For each of 7 sheets that contain iodine, the table records the layer spacing and maximum atomic spin moment as calculated with PBE+D3(BJ) in VASP.

| crystal | form | layer spacing (Å) | max. spin moment of an atom (μB) |
|---|---|---|---|
| Ce2TeI2 | parallel, I over I | 11.720 | 1.034 |
| LaCeTeI2 | 2 layers | 10.955 | 1.066 |
| CaNiPI | 2 layers | 7.375 | 0.284 |
| NiI2 | 3 layers | 6.472 | 1.229 |
| MnPbI2Cl2 | 2 layers | 6.446 | 4.429 |
| Ni3CuI8 | 2 layers | 6.441 | 1.161 |
| NiICl | 3 layers | 6.061 | 1.314 |

At one end of the range stands MnPbI2Cl2, with a maximum atomic spin moment of 4.429 μB. At the other stands CaNiPI, with 0.284 μB. On the whole, the layer spacing is smaller where the maximum atomic spin moment is larger. The tendency does not hold for Ce2TeI2 and CaNiPI. With a maximum atomic spin moment of 1.034 μB, Ce2TeI2 exceeds CaNiPI (0.284 μB), while its layer spacing of 11.720 Å is larger than the 7.375 Å of CaNiPI. A mean maximum atomic spin moment of 0.997 μB is found for the 4 crystals that contain nickel, and one of 2.176 μB for the remainder.